Crystals of three elements: density and mean nearest-neighbour distance

Using MACE 0.3.16 at the MACE-MPA-0+D3(BJ) level, we obtained the density and mean nearest-neighbour distance of 15 crystals of three elements, as listed below.

```
crystal,structure,density (g/cm³),mean nearest-neighbour distance (Å)
Li2MgO2,P-3m1,2.7,1.97
Li2TeO3,Cmm2,3.9,1.92
LiBiCl4,C2/m,3.9,2.62
GaInS2,C2/m,4.2,2.40
La2Si3O9,P6_3/m,4.2,1.74
ZrSn2S6,P-3m1,4.4,2.57
CdZnS2,R3m,4.5,2.38
Rb2Sn2O3,R-3m,4.5,2.37
NbAsO4,Pnna,4.6,1.85
SiGeO4,Cmmm,5.2,1.82
Ca2Ta2O7,Fd-3m,6.4,2.06
Lu2MgS4,I-42d,6.4,2.58
Hf5SeS9,P3m1,6.4,2.54
HfGeO4,P2_1/m,7.8,1.87
ZnHgO2,P3m1,8.4,2.06
```

Within this set, the mean nearest-neighbour distance shows no evident dependence on the density. The mean nearest-neighbour distance ranges from 1.74 Å for La2Si3O9 to 2.62 Å for LiBiCl4.